Computed density and Poisson's ratio for crystals of three elements

Listed below are the density and Poisson's ratio of 9 crystals of three elements, as calculated in GPAW 26.7.0 with PBEsol.

```
crystal,structure,density (g/cm³),Poisson's ratio
Mg3CdO4,P-43m,4.012,0.356
MnInCl3,R3m,3.740,0.306
Cs4IBr3,Pm-3m,3.780,0.303
Al2InBi3,P3m1,6.510,0.298
AlNO4,P2_1,2.618,0.294
CsScSe2,R-3m,4.960,0.248
BaTiO3,cubic perovskite,6.132,0.233
Ta2Al3Ni,P6_3/mmc,9.569,0.219
MoSiGe,I4mm,7.737,0.171
```

As a general tendency, rather than a rule, the crystals with a higher Poisson's ratio are those with a lower density. Compared with AlNO4, Mg3CdO4 has the higher Poisson's ratio (0.356 against 0.294) and nevertheless the higher density (4.012 g/cm³ against 2.618 g/cm³), contrary to the tendency. The density ranges from 2.618 g/cm³ for AlNO4 to 9.569 g/cm³ for Ta2Al3Ni.